**Maximum gap near the Fermi level, outward shift of the neighbours and maximum shift of a host atom for point defects in crystals that contain titanium**

The table below lists 10 point defects in crystals that contain titanium with their maximum gap near the Fermi level, outward shift of the neighbours and maximum shift of a host atom. All values were calculated with PBE in Quantum ESPRESSO.

```json
[
  {"crystal": "ZrTiPb2O6", "crystal structure": "Imm2", "defect": "Zr-on-Ti antisite, cell of 40 atoms", "max. gap near the Fermi level (eV)": 2.672, "mean outward shift of neighbours (Å)": 0.083, "max. shift of a host atom (Å)": 0.12},
  {"crystal": "BaSrTi2O6", "crystal structure": "R3m", "defect": "Ti vacancy (site 1 of 2), cell of 29 atoms", "max. gap near the Fermi level (eV)": 1.787, "mean outward shift of neighbours (Å)": 0.315, "max. shift of a host atom (Å)": 0.39},
  {"crystal": "TiPtGe", "crystal structure": "half-Heusler", "defect": "Ti vacancy, cell of 23 atoms", "max. gap near the Fermi level (eV)": 0.486, "mean outward shift of neighbours (Å)": 0.007, "max. shift of a host atom (Å)": 0.04},
  {"crystal": "ZrTi2Pb3O9", "crystal structure": "Cmm2", "defect": "Ti vacancy, cell of 29 atoms", "max. gap near the Fermi level (eV)": 1.482, "mean outward shift of neighbours (Å)": 0.759, "max. shift of a host atom (Å)": 1.10},
  {"crystal": "TiSiO4", "crystal structure": "Cmmm", "defect": "Si vacancy, cell of 23 atoms", "max. gap near the Fermi level (eV)": 1.357, "mean outward shift of neighbours (Å)": 0.239, "max. shift of a host atom (Å)": 0.47},
  {"crystal": "HfTiO4", "crystal structure": "P-42_1m", "defect": "Ti-on-Hf antisite, cell of 24 atoms", "max. gap near the Fermi level (eV)": 2.311, "mean outward shift of neighbours (Å)": -0.079, "max. shift of a host atom (Å)": 0.22},
  {"crystal": "La2TiBiO6", "crystal structure": "R3", "defect": "La vacancy (site 2 of 2), cell of 29 atoms", "max. gap near the Fermi level (eV)": 2.265, "mean outward shift of neighbours (Å)": 0.344, "max. shift of a host atom (Å)": 1.44},
  {"crystal": "BaTiO3", "crystal structure": "P4mm", "defect": "Ba vacancy, −1% biaxial strain in the (001) plane, cell of 39 atoms", "max. gap near the Fermi level (eV)": 2.130, "mean outward shift of neighbours (Å)": 0.046, "max. shift of a host atom (Å)": 0.07},
  {"crystal": "Mg2TiGeO6", "crystal structure": "R3", "defect": "Mg-on-Ti antisite, cell of 40 atoms", "max. gap near the Fermi level (eV)": 3.226, "mean outward shift of neighbours (Å)": 0.086, "max. shift of a host atom (Å)": 0.12},
  {"crystal": "ZrTiPt2Sn2", "crystal structure": "R3m", "defect": "Pt-on-Ti antisite, cell of 24 atoms", "max. gap near the Fermi level (eV)": 0.439, "mean outward shift of neighbours (Å)": 0.057, "max. shift of a host atom (Å)": 0.06}
]
```

Crystals with a larger outward shift of the neighbours tend to have a larger maximum shift of a host atom as well, though not in every case. Compare the Pt-on-Ti antisite in ZrTiPt2Sn2 with the Ti-on-Hf antisite in HfTiO4: the Pt-on-Ti antisite in ZrTiPt2Sn2 has a larger outward shift of the neighbours (0.057 Å versus -0.079 Å), and still its maximum shift of a host atom of 0.06 Å is smaller than the 0.22 Å of the Ti-on-Hf antisite in HfTiO4. The largest maximum shift of a host atom in the table belongs to the La vacancy in La2TiBiO6 (1.44 Å). The smallest maximum shift of a host atom belongs to the Ti vacancy in TiPtGe (0.04 Å).